## Surface energy, electron affinity and band gap across films with (11-20) faces that contain tellurium

Below are the surface energy, electron affinity and band gap of 10 films with (11-20) faces that contain tellurium, each calculated with LDA using VASP.

| crystal | crystal structure | film | surface energy (J/m²) | electron affinity (eV) | band gap (eV) |
|---|---|---|---|---|---|
| CdHgTeSe(11-20) | P3m1 | 4.4 Å | 0.247 | 3.930 | 1.7 |
| Be2Cd2HgTe5(11-20) | R3m | 6.4 Å | 0.310 | 4.204 | 1.2 |
| TlBiTeSe(11-20) | R3m | 4.3 Å | 0.362 | 3.846 | 1.1 |
| HgZnTe2(11-20) | R3m | 8.8 Å | 0.296 | 4.143 | 1.1 |
| ZnCdTeSe(11-20) | R3m | 12.7 Å | 0.246 | 4.323 | 1.0 |
| Pb2TeSe(11-20) | R-3m | 8.8 Å | 0.424 | 4.108 | 0.8 |
| Hg2TeS(11-20) | R3m | 8.7 Å | 0.203 | 4.668 | 0.6 |
| Ge2SnTe2Se(11-20) | P3m1 | 4.1 Å | 0.362 | 4.184 | 0.6 |
| Pb3TeSeS(11-20) | P3m1 | 6.4 Å | 0.573 | 4.292 | 0.4 |
| GaAuTe2(11-20) | P3m1 | 6.6 Å | 0.243 | 4.933 | 0.3 |

Of all entries, CdHgTeSe(11-20) shows the largest band gap, 1.7 eV. At the other end is GaAuTe2(11-20), with 0.3 eV. As a rule, the band gap is smaller where the electron affinity is larger, with some exceptions.

Be2Cd2HgTe5(11-20) and Pb2TeSe(11-20) do not fit the tendency. With 4.204 eV against 4.108 eV, Be2Cd2HgTe5(11-20) has the larger electron affinity, while its band gap of 1.2 eV is larger than the 0.8 eV of Pb2TeSe(11-20). I note that ZnCdTeSe(11-20) and Pb3TeSeS(11-20) are close in electron affinity, 4.323 eV versus 4.292 eV, yet far apart in band gap, 1.0 eV versus 0.4 eV.